The net spin moments per atom of crystals that contain bromine

The table lists 12 crystals that contain bromine together with their net spin moments per atom, as calculated with HSE06 in VASP 6.6.1. The structures used here were not relaxed with the same method. They had been relaxed with PBEsol first. The mean atomic mass comes straight from the formula. It is not an output of the calculations.

```
crystal      structure  mean atomic mass (u)  net moment per atom (μB)
Cs2VPbBr6        Fm-3m                 100.3                      0.30
NdBrO             Cmme                  80.0                      0.00
Cs2HfTiBr6       P-3m1                  97.2                      0.20
NdBi2BrO4       P4/mmm                  88.3                      0.37
LiCrPBr           P3m1                  42.5                      0.75
K2OsBr2Cl4        Imm2                  63.3                      0.22
CrInBr3         P2_1/c                  81.3                      0.80
K2OsBr3Cl3        Fmm2                  68.3                      0.22
Tl2OsBr3Cl3       Fmm2                 105.0                      0.22
InNiBr3           Pnma                  82.6                      0.40
RbFeBr4         P4/mmm                  76.8                      0.00
MgCrPBr           Pmm2                  46.8                      1.00
```

In this table, 3 crystals contain chromium. Their mean net spin moment per atom is 0.85 μB. The remaining crystals average 0.21 μB. Look at the net spin moment per atom and mean atomic mass columns side by side. No clear trend appears in this set.